# Table of gap between filled and empty levels and maximum atomic spin moment for point defects in crystals that contain nitrogen

Below are the gap between filled and empty levels and maximum atomic spin moment for 6 point defects in crystals that contain nitrogen. I obtained every value from AM05 calculations run in VASP. Before these calculations, the structures had been relaxed with PBE.

| crystal | crystal structure | defect | gap between filled and empty levels (eV) | max. spin moment of an atom (μB) |
|---|---|---|---|---|
| Mg3BN3 | P6_3/mmc | Zn-doped, cell of 56 atoms | 0.000 | 0.097 |
| AlIn3P3N | Amm2 | In vacancy (next to 1 N), cell of 31 atoms | 0.039 | 0.328 |
| ZrSi5N8 | I-4 | N interstitial, cell of 29 atoms | 0.121 | 0.268 |
| SiGe5N8 | Pm | C-doped, cell of 28 atoms | 0.442 | 0.374 |
| Si5GeN8 | Pm | N interstitial, cell of 29 atoms | 0.704 | 0.541 |
| NaH2N | Fddd | C-doped, cell of 32 atoms | 1.208 | 0.393 |

I see a general tendency for a larger gap between filled and empty levels to go with a larger maximum atomic spin moment. The trend fails for the N interstitial in ZrSi5N8 and the In vacancy in AlIn3P3N. The N interstitial in ZrSi5N8 leads in gap between filled and empty levels, 0.121 eV to 0.039 eV, and yet its maximum atomic spin moment of 0.268 μB is smaller than the 0.328 μB of the In vacancy in AlIn3P3N. C-doped NaH2N comes out with the largest gap between filled and empty levels in the table, 1.208 eV, while the smallest gap between filled and empty levels, 0.000 eV, belongs to Zn-doped Mg3BN3.